# Calculated Poisson's ratio, estimated Vickers hardness and band gap for a set of crystals that contain silicon

For 17 crystals that contain silicon, the Poisson's ratio, estimated Vickers hardness and band gap listed in the table are results of calculations carried out with the unnamed plane-wave code at the PBE level.

```
crystal       structure  Poisson's ratio  estimated Vickers hardness (GPa)  band gap (eV)
SiSn7              P3m1            0.267                                 3           0.00
SiGe4Sn3          P-43m            0.231                                 5           0.00
SiGe2Sn              Cm            0.217                                 6           0.00
Si3Ge4Sn          P-43m            0.209                                 7           0.17
Si4GeSn            P3m1            0.216                                 7           0.19
Si4Ge4SnC          Imm2            0.234                                 8           0.00
SiGe               Imm2            0.200                                 8           0.56
SiGe           wurtzite            0.199                                 8           0.39
SiGe        zinc blende            0.197                                 8           0.61
Si14Ge4SnC           P1            0.210                                 9           0.36
Si5GeN8              Pm            0.286                                17           3.90
Si5GeC4             I-4            0.174                                21           0.89
Si4SnC5           I-4m2            0.184                                23           1.14
Si2Ge3SnN8         R-3m            0.202                                25           1.27
SiC            wurtzite            0.165                                28           2.31
Si3Ge3N8           R-3m            0.188                                30           1.66
SiC7               P3m1            0.124                                50           1.27
```

The data suggest that the Poisson's ratio is generally lower in crystals whose estimated Vickers hardness is higher. One departure from the trend concerns Si5GeN8 and Si3Ge4Sn. Although the estimated Vickers hardness of Si5GeN8 is higher, at 17 GPa compared with 7 GPa, its Poisson's ratio is higher, 0.286 against 0.209. SiC7 has the lowest Poisson's ratio in the table, 0.124, whereas that of Si5GeN8, 0.286, is the highest. Those 6 crystals in the table that contain carbon show a mean Poisson's ratio of 0.182, the rest one of 0.219.